This table contains net spin moment per atom and density of states near the Fermi level of 13 crystals that contain carbon, computed at the r2SCAN level with the unnamed code. The calculations were performed on structures relaxed in advance with PBE.

| crystal | structure | net moment per atom (μB) | DOS within 0.2 eV of the Fermi level (states/eV per atom) |
|---|---|---|---|
| TiWCN | P3m1 | 0.24 | 0.129 |
| Cr3NiC4 | Pmmm | 0.66 | 0.364 |
| TiSnPb3C3 | P3m1 | 0.30 | 0.390 |
| TaCrMoC3 | P3m1 | 0.34 | 0.442 |
| Cr3FeC4 | Pmmm | 0.89 | 0.459 |
| NbCr3C4 | Pmmm | 0.77 | 0.464 |
| Ca3TiAs2C | P-6m2 | 0.18 | 0.506 |
| TiV3SnC3 | P3m1 | 0.28 | 0.533 |
| VCr3C4 | Pmmm | 0.73 | 0.569 |
| Fe8CN | Fm-3m | 2.16 | 0.648 |
| HfVCr4C4 | C2/m | 0.50 | 0.664 |
| ZrVCr4C4 | C2/m | 0.50 | 0.673 |
| Ni8CN | Fm-3m | 0.42 | 1.322 |

The density of states near the Fermi level ranges from 0.129 states/eV per atom for TiWCN to 1.322 states/eV per atom for Ni8CN. In these data, the density of states near the Fermi level gives no clear indication of the net spin moment per atom. Calculations of this kind do not establish that every one of these crystals can be made. Some of them exist only on paper.